The table below lists the static permittivity, minimum direct gap and electronic permittivity of 8 crystals of three elements, all calculated with PBE+D3(BJ) in VASP.

| crystal | structure | static relative permittivity | minimum direct gap (eV) | electronic relative permittivity |
|---|---|---|---|---|
| LiH2N | I-4 | 6.2 | 3.8 | 2.8 |
| ScAgCl4 | P2/m | 8.6 | 1.8 | 3.8 |
| AlPS4 | I222 | 5.7 | 2.6 | 4.4 |
| LuIO | P4/nmm | 14.6 | 3.5 | 5.0 |
| HfBrN | Pmmn | 15.0 | 2.1 | 5.4 |
| ZrNCl | Pmmn | 17.6 | 1.8 | 5.5 |
| ZnSn5O6 | Pmm2 | 17.8 | 1.4 | 7.6 |
| ZrSn2S6 | P-3m1 | 22.1 | 1.5 | 8.6 |

LiH2N has the largest minimum direct gap in the table, 3.8 eV, and ZnSn5O6 the smallest minimum direct gap, 1.4 eV. A tendency can be seen for the static permittivity to be lower in crystals whose minimum direct gap is larger. Against this trend, HfBrN has a larger minimum direct gap than ScAgCl4 (2.1 eV and 1.8 eV), but a static permittivity that is higher, 15.0 as opposed to 8.6.